For 9 point defects in crystals that contain silicon, the outward shift of the neighbours and defect formation energy were computed at the PBEsol level with VASP 6.6.1. The results are collected in the table.

| crystal | crystal structure | defect | mean outward shift of neighbours (Å) | defect formation energy (eV) |
|---|---|---|---|---|
| Si4Ge2SnC3 | P3m1 | C-on-Ge antisite (site 1 of 2), cell of 30 atoms | −0.335 | −0.9 |
| HfSiGeSnO8 | I-4m2 | O vacancy (2-fold site), cell of 23 atoms | −0.271 | 5.6 |
| MoSi3C4 | P3m1 | C vacancy (site 3 of 4), cell of 31 atoms | −0.159 | 0.9 |
| SiO2 | P1 | O vacancy (site 1 of 8), cell of 23 atoms | −0.158 | 1.3 |
| HfTiSi3Ge | Cm | Ti vacancy (site 2 of 2), cell of 23 atoms | −0.076 | 2.9 |
| CoNi3Si8 | Pmmm | Si vacancy (next to 4 Ni), cell of 23 atoms | 0.011 | 1.6 |
| Si | I4_1/amd | Si vacancy, cell of 31 atoms | 0.034 | 1.1 |
| Si6GeC5 | Cm | Si-on-C antisite (site 4 of 5), cell of 24 atoms | 0.240 | 3.5 |
| Si6GeC3 | Cm | Si vacancy (site 6 of 6), cell of 29 atoms | 0.310 | 1.3 |

Of all entries, the outward shift of the neighbours is largest for the Si vacancy in Si6GeC3 (0.310 Å) and smallest for the C-on-Ge antisite in Si4Ge2SnC3 (−0.335 Å). Within this set of crystals, the outward shift of the neighbours shows no evident dependence on the defect formation energy.

All defects are neutral. Their energies are given for atoms exchanged with the pure elements.